Listed below are the calculated change in volume per atom and distance to the site's neighbours of 12 point defects in crystals that contain silicon. All values come from PBEsol calculations carried out in VASP.

| crystal | crystal structure | defect | change in volume (%) | mean distance to neighbours (Å) |
|---|---|---|---|---|
| CoSi | CsCl type | 25% Pt | 10.702 | 2.4662 |
| Si4GeSnN8 | Pm | 6.25% S | 3.528 | 2.2583 |
| LaRu2Si2 | I4/mmm | Sb-doped, cell of 25 atoms | 2.320 | 2.5533 |
| Ti2Si3C5 | R3m | 25% In | 2.312 | 2.1764 |
| NbSi2 | P6_422 | 16.7% As | 1.650 | 2.8676 |
| TiSi2 | Fddd | 6.25% Ga | 1.039 | 2.6841 |
| Si11Sn | Cm | 9.09% Ga | 0.906 | 2.4201 |
| PdPtSi2 | P2_1/m | 6.25% Ge | 0.581 | 2.6411 |
| Si2Sn | F222 | 10% Bi, +1.6% biaxial strain in the (110) plane | 0.098 | 2.6907 |
| SiGe5Sn2 | P3m1 | 12.5% In | −0.118 | 2.5610 |
| Si13Ge | R3m | 7.69% P | −1.257 | 2.3083 |
| Si5GeN8 | Cc | B-doped, cell of 28 atoms | −2.388 | 1.5929 |

Within this table, the change in volume per atom and the distance to the site's neighbours appear to be unrelated. Of all crystals listed, CoSi with 25% Pt has the largest change in volume per atom (10.702 %), while B-doped Si5GeN8 has the smallest (−2.388 %).